This section records the mean nearest-neighbour distance and minimum optical phonon frequency calculated for 8 crystals of space group P-4m2. All values came from PBE calculations carried out in VASP 6.6.1.

| crystal | mean nearest-neighbour distance (Å) | min. optical phonon at Γ (cm⁻¹) |
|---|---|---|
| Cs2Sn2Br3Cl3 | 3.095 | -99 |
| GaSbAs2 | 2.599 | 37 |
| Li2ZnCdP2 | 2.554 | 87 |
| ScTaN2F2 | 2.027 | -27 |
| ZrHfSe4 | 2.685 | -48 |
| In2SbN | 2.412 | 56 |
| In4AsP3 | 2.597 | 52 |
| LuNbO4 | 2.076 | -183 |

No crystal in the table exceeded Li2ZnCdP2 in minimum optical phonon frequency (87 cm⁻¹), and none fell below LuNbO4 (-183 cm⁻¹). The minimum optical phonon frequency and the mean nearest-neighbour distance did not appear to be related in any clear way for these crystals. The phonon frequencies were listed in the table with imaginary modes given as negative numbers. Any such mode showed that the structure was not stable in this form.